### Comparing band gaps across crystals of space group C2/m

In this section we compare 7 crystals of space group C2/m. With r2SCAN in VASP, we calculate their band gaps, which the table lists. Before these calculations, we relax the crystal structures with PBEsol. The formula of each crystal fixes its mean atomic mass, so this column is not a result of the calculations.

| crystal | mean atomic mass (u) | band gap (eV) |
|---|---|---|
| Co5Ru | 66.0 | 0.000 |
| Ti2V2CN | 37.3 | 0.000 |
| CdPb3Te4 | 155.6 | 0.502 |
| InCuF4 | 42.4 | 0.154 |
| La2YCu3O6 | 54.4 | 2.817 |
| Mg2CdC3N6 | 23.4 | 3.406 |
| Si | 28.1 | 0.405 |

For this set of crystals, knowing the band gap tells us little about the mean atomic mass.